Below are the entropy at 298 K and Young's modulus of 9 crystals of space group R-3m. The values are results of PET-OMAD-S calculations carried out with UPET.

| crystal | entropy at 298 K (J/(K·mol of atoms)) | Young's modulus (GPa) |
|---|---|---|
| NaInS2 | 32 | 73.0 |
| AlCuO2 | 17 | 201.3 |
| CaSi2 | 25 | 107.5 |
| KLaS2 | 37 | 49.4 |
| TaNb2B6 | 14 | 450.5 |
| ZrHfN2 | 21 | 360.2 |
| GaCuO2 | 22 | 149.5 |
| ScTi2B6 | 10 | 490.4 |
| Ni3Pb2Se2 | 44 | 64.9 |

The Young's modulus ranges from 49.4 GPa for KLaS2 to 490.4 GPa for ScTi2B6. For most crystals in the table, a higher entropy at 298 K corresponds to a lower Young's modulus. ZrHfN2 has a higher entropy at 298 K than AlCuO2 (21 J/(K·mol of atoms) against 17 J/(K·mol of atoms)), but its Young's modulus is higher (360.2 GPa against 201.3 GPa).